Computed mean nearest-neighbour distance and birefringence for crystals of space group P4/mbm

Listed below are the mean nearest-neighbour distance and birefringence of 8 crystals of space group P4/mbm, as calculated with PBEsol in VASP. Mean atomic masses are derived from the formulas and do not come from the calculations.

| crystal | mean atomic mass (u) | mean nearest-neighbour distance (Å) | birefringence, extraordinary less ordinary index |
|---|---|---|---|
| RbAlF4 | 31 | 1.98 | −0.013 |
| KAlF4 | 24 | 1.97 | −0.012 |
| LiTaO3 | 47 | 2.05 | 0.002 |
| NaTaO3 | 50 | 2.09 | 0.007 |
| SrZrO3 | 45 | 2.19 | 0.017 |
| SrHfO3 | 63 | 2.17 | 0.019 |
| Cs2ClF | 80 | 3.01 | 0.025 |
| Cs2IF | 103 | 3.11 | 0.072 |

A larger mean nearest-neighbour distance usually goes with a higher birefringence in this table, with some exceptions. One exception is RbAlF4: its mean nearest-neighbour distance is larger than that of KAlF4 (1.98 Å against 1.97 Å), yet its birefringence is lower, at -0.013 against -0.012. Of all entries, Cs2IF has the highest birefringence (0.072) and RbAlF4 the lowest (-0.013).